Maximum atomic spin moments for a set of crystals that contain iridium

Calculations with r2SCAN+rVV10 in VASP gave the maximum atomic spin moments of the 12 crystals that contain iridium in this table. The structures had been relaxed beforehand with a different method, PBEsol. The mean atomic mass follows directly from the formula and is not a calculated value.

```
crystal,mean atomic mass (u),max. spin moment of an atom (μB)
Na4IrRuO6 (C2),40.1,1.674
HfVIrWO8 (Pmmm),61.1,0.296
Cs2IrCl6 (Fm-3m),74.5,0.629
CrIrBi2O6 (P4mm),75.8,2.759
NdIrO3 (cubic perovskite),76.9,3.060
Co3Ni2IrRu2 (Pmmm),86.1,1.934
Co3Ir (Cu3Au type),92.3,1.991
Co2Ir (CdI2 type),103.4,1.905
Co5Ir3 (Cmm2),108.9,2.021
CoIrMo2 (P3m1),110.8,1.525
Co2Ir2Ru (I4/mmm),120.7,1.945
CoIr (P4/mmm),125.6,1.349
```

The maximum atomic spin moment ranges from 0.296 μB for HfVIrWO8 to 3.060 μB for NdIrO3. Sorting by mean atomic mass does not sort the crystals by maximum atomic spin moment in any clear way. A near-equal mean atomic mass (74.5 u against 75.8 u) does not give Cs2IrCl6 and CrIrBi2O6 a similar maximum atomic spin moment. It is 0.629 μB for Cs2IrCl6 and 2.759 μB for CrIrBi2O6.